**Maximum zone-centre phonon frequency without LO shift, lattice parameter a and band gap of crystals of space group F-43m that contain selenium**

We list 6 crystals of space group F-43m that contain selenium in the table below. Each row shows the maximum zone-centre phonon frequency without LO shift, lattice parameter a and band gap of one crystal. These values were computed with r2SCAN in the unnamed plane-wave code.

| crystal | max. phonon at Γ, no LO shift (cm⁻¹) | a (Å) | band gap (eV) |
|---|---|---|---|
| Al5CuSe8 | 391.17 | 10.542 | 1.121 |
| LiAlCo4Se8 | 371.30 | 10.150 | 0.731 |
| LiInCo4Se8 | 337.84 | 10.303 | 0.524 |
| LiScCo4Se8 | 336.03 | 10.300 | 1.044 |
| Ga5CuSe8 | 248.51 | 10.667 | 0.000 |
| In5CuSe8 | 216.01 | 11.265 | 0.000 |

In most cases, the crystal with the larger band gap also has the higher maximum zone-centre phonon frequency without LO shift. LiScCo4Se8 and LiAlCo4Se8 form an exception. LiScCo4Se8 has the larger band gap of the two, with 1.044 eV against 0.731 eV. Its maximum zone-centre phonon frequency without LO shift, however, is lower, with 336.03 cm⁻¹ against 371.30 cm⁻¹.